PBE+D3(BJ) calculations in CP2K gave the Fermi velocity, density of states near the Fermi level and volume per atom listed here for 9 crystals with the rock-salt structure.

| crystal | mean Fermi velocity (×10⁵ m/s) | DOS within 0.2 eV of the Fermi level (states/eV per atom) | volume per atom (Å³) |
|---|---|---|---|
| InTe | 9.98 | 0.46 | 29.879 |
| NaSb | 5.37 | 1.04 | 29.046 |
| SnSb | 13.54 | 0.44 | 28.859 |
| GaSb | 11.65 | 0.57 | 23.637 |
| InP | 7.30 | 0.53 | 20.576 |
| CuTe | 9.57 | 0.50 | 20.279 |
| LuS | 9.71 | 0.40 | 18.788 |
| AlAs | 7.58 | 0.39 | 18.019 |
| BP | 10.84 | 0.37 | 9.700 |

Where the density of states near the Fermi level is higher, the volume per atom tends to be larger too. Compare GaSb and InTe: the density of states near the Fermi level is 0.57 states/eV per atom against 0.46 states/eV per atom, so higher for GaSb, but the volume per atom of GaSb, 23.637 Å³, is smaller than the 29.879 Å³ of InTe. Mean volume per atom: 27.181 Å³ for the 3 crystals that contain antimony, 19.540 Å³ for the rest. The volume per atom ranges from 9.700 Å³ for BP to 29.879 Å³ for InTe.